## Table of effective electron mass and effective hole mass, crystals that contain oxygen

For 10 crystals that contain oxygen, the effective electron mass and effective hole mass were calculated with LDA using VASP. The results are collected in the following table. The geometries were not relaxed in these calculations but taken from an earlier relaxation with PBEsol. Unlike the other columns, the mean atomic mass is not obtained from the calculations but from the composition.

```
crystal           mean atomic mass (u)  electron mass (mₑ)  hole mass (mₑ)
LuTaO4 (Pnc2)                    69.99               1.270           4.275
PbSbAsO6 (P-31c)                 55.54               0.370           0.646
SnO2 (rutile)                    50.24               0.182           1.359
Y4S3O3 (Pnc2)                    49.98               0.914           1.329
BiSbAsPO8 (Pm)                   47.05               0.890           0.904
Y4SO5 (P2_12_12)                 46.77               0.744           1.051
GaInO3 (Cm)                      46.51               0.185           1.820
Na2WO4 (spinel)                  41.97               0.526           4.254
CaZrAl2O6 (R32)                  28.13               1.661           0.979
SiGeO4 (Pmn2_1)                  27.45               0.392           1.268
```

The table does not suggest any clear connection between the mean atomic mass and the effective hole mass.